# Calculated volume per atom and density for crystals of three elements

In this example, the unnamed code and PBE were used to calculate the volume per atom and density for 11 crystals of three elements, and the results are collected in the table below. Strictly speaking, the mean atomic mass is not a result of these calculations but a value that follows from the formula.

| crystal | structure | mean atomic mass (u) | volume per atom (Å³) | density (g/cm³) |
|---|---|---|---|---|
| K3OF | Pm-3m | 30.5 | 27.0 | 1.87 |
| Zn3SnN2 | Immm | 57.1 | 16.8 | 5.64 |
| BiFeO3 | R3c | 62.6 | 13.0 | 8.01 |
| Nb3WC4 | P6/mmm | 63.8 | 13.5 | 7.84 |
| CaAl2Sb2 | P-3m1 | 67.5 | 26.3 | 4.26 |
| LiGe6As8 | Fm-3m | 69.5 | 28.5 | 4.05 |
| Ga3InAs2 | P4/mmm | 79.0 | 34.1 | 3.85 |
| NaAsTe3 | cubic perovskite | 96.1 | 34.3 | 4.65 |
| InAg2I3 | P6/mmm | 118.5 | 57.4 | 3.43 |
| BaNbI6 | Fm-3m | 124.0 | 59.9 | 3.44 |
| Hf3Ta2F | P4/mmm | 152.7 | 18.9 | 13.44 |

- As a general pattern, the density tends to be lower where the volume per atom is larger. Some crystals may not follow it.
- Exceptions do occur, such as NaAsTe3 compared with K3OF. With 34.3 Å³ against 27.0 Å³, NaAsTe3 has the larger volume per atom, but its density (4.65 g/cm³) is higher than that of K3OF (1.87 g/cm³).
- Although the atoms of NaAsTe3 take up more room than those of K3OF, they are heavier on average (96.1 u against 30.5 u). Density is mean atomic mass over volume per atom, and here the larger mass outweighs the larger volume, so NaAsTe3 is denser.
- Another counterexample comes from Hf3Ta2F and Nb3WC4. If you look at the volume per atom, Hf3Ta2F has the larger value (18.9 Å³ against 13.5 Å³). Now look at the density. Here Hf3Ta2F has 13.44 g/cm³ and Nb3WC4 has 7.84 g/cm³, so the density of Hf3Ta2F is higher than that of Nb3WC4.
- Compare the mean atomic masses: 152.7 u for Hf3Ta2F and 63.8 u for Nb3WC4. This explains why Hf3Ta2F is the denser crystal even though its volume per atom is larger, because density is mean atomic mass divided by volume per atom.
- A quick scan shows that the density ranges from 1.87 g/cm³ for K3OF up to 13.44 g/cm³ for Hf3Ta2F.